### Crystals of space group R3m compared by mean nearest-neighbour distance, maximum zone-centre phonon frequency without LO shift and minimum optical phonon frequency

What this table holds is the mean nearest-neighbour distance, maximum zone-centre phonon frequency without LO shift and minimum optical phonon frequency of 9 crystals of space group R3m. None of it is measured: every value comes from PBE calculations run in VASP.

| crystal | mean nearest-neighbour distance (Å) | max. phonon at Γ, no LO shift (cm⁻¹) | min. optical phonon at Γ (cm⁻¹) |
|---|---|---|---|
| CrAgTe2 | 2.74 | 218.0 | 51.67 |
| AlAuAsCl | 2.31 | 372.9 | -45.91 |
| ZrSiC2 | 1.98 | 748.7 | 135.67 |
| AlIn4As2P3 | 2.54 | 413.7 | 35.52 |
| Zr2Si3C5 | 1.97 | 826.8 | -27.33 |
| Zn3Cd2SeS4 | 2.43 | 318.1 | 33.54 |
| AlInHgO4 | 2.02 | 646.9 | 35.21 |
| RbTaO3 | 2.12 | 525.4 | 139.95 |
| RbClO3 | 1.82 | 876.9 | 71.60 |

CrAgTe2 comes out with the largest mean nearest-neighbour distance in the table, 2.74 Å, while RbClO3 has the smallest, 1.82 Å. If you sort by mean nearest-neighbour distance, the maximum zone-centre phonon frequencies without LO shift tend to drop as you go, so a larger mean nearest-neighbour distance mostly goes with a lower maximum zone-centre phonon frequency without LO shift. An exception is AlIn4As2P3: its mean nearest-neighbour distance is larger than that of AlAuAsCl (2.54 Å against 2.31 Å), yet its maximum zone-centre phonon frequency without LO shift is higher (413.7 cm⁻¹ against 372.9 cm⁻¹). A quick word on the negative numbers below. They are imaginary phonon frequencies written with a minus sign, and having even one of them means this form of the structure is not stable. Whether all of these crystals can be made is not something this kind of calculation shows, and some of them exist only on paper.